# The density, mean nearest-neighbour distance, minimum direct gap and maximum zone-centre phonon frequency without LO shift of crystals of space group R3m

With WC in SIESTA 5.4.2, the density, mean nearest-neighbour distance, minimum direct gap and maximum zone-centre phonon frequency without LO shift were calculated for 10 crystals of space group R3m. The results are listed in the table.

\begin{tabular}{lrrrr}
\hline
crystal & density (g/cm³) & mean nearest-neighbour distance (Å) & minimum direct gap (eV) & max. phonon at Γ, no LO shift (cm⁻¹) \\
\hline
GeTe & 6.2 & 2.8645 & 0.57 & 122.9 \\
NaAgCl2 & 3.0 & 2.5933 & 2.24 & 218.9 \\
NaSbSeO & 5.1 & 2.5657 & 1.78 & 288.9 \\
MgPbS2 & 4.3 & 2.5665 & 1.72 & 323.2 \\
MgCdS2 & 3.5 & 2.4848 & 1.92 & 332.8 \\
GaInP2 & 4.4 & 2.4186 & 0.66 & 352.0 \\
Al2SbAs & 4.0 & 2.5271 & 0.50 & 358.4 \\
MgZnO2 & 4.2 & 1.9758 & 1.73 & 550.6 \\
GaInN2 & 6.4 & 2.0079 & 0.19 & 633.5 \\
RbO3F & 2.6 & 1.8742 & 2.23 & 949.7 \\
\hline
\end{tabular}

The minimum direct gap ranges from 0.19 eV for GaInN2 to 2.24 eV for NaAgCl2. The density and the minimum direct gap tend to move in opposite directions. A higher density is mostly found with a smaller minimum direct gap. One exception is NaSbSeO compared with Al2SbAs: NaSbSeO has the higher density of the two (5.1 g/cm³ against 4.0 g/cm³), yet its minimum direct gap is larger (1.78 eV against 0.50 eV).